The table lists the maximum atomic spin moment and mean nearest-neighbour distance of 10 crystals of space group P6/mmm, calculated with r2SCAN in VASP.

| crystal | max. spin moment of an atom (μB) | mean nearest-neighbour distance (Å) |
|---|---|---|
| ScNi5 | 0.48 | 2.4229 |
| LuCo5 | 1.79 | 2.4766 |
| CoCu2Ag | 2.01 | 2.5063 |
| PrHg2 | 2.14 | 3.0591 |
| CrB2 | 2.17 | 1.9168 |
| VCo6Ge6 | 2.28 | 2.4329 |
| ZrFe6Ge6 | 2.52 | 2.5389 |
| MgMn6Ge6 | 2.53 | 2.5502 |
| ThFe2H2 | 2.57 | 2.0340 |
| MgMn6Sn6 | 3.59 | 2.8288 |

Of the crystals in the table, PrHg2 has the largest mean nearest-neighbour distance, at 3.0591 Å, and CrB2 has the smallest mean nearest-neighbour distance, at 1.9168 Å. Sorting by mean nearest-neighbour distance does not produce any recognizable order in the maximum atomic spin moment. Despite a similar mean nearest-neighbour distance of 2.4229 Å for ScNi5 and 2.4329 Å for VCo6Ge6, the two differ in maximum atomic spin moment: 0.48 μB against 2.28 μB.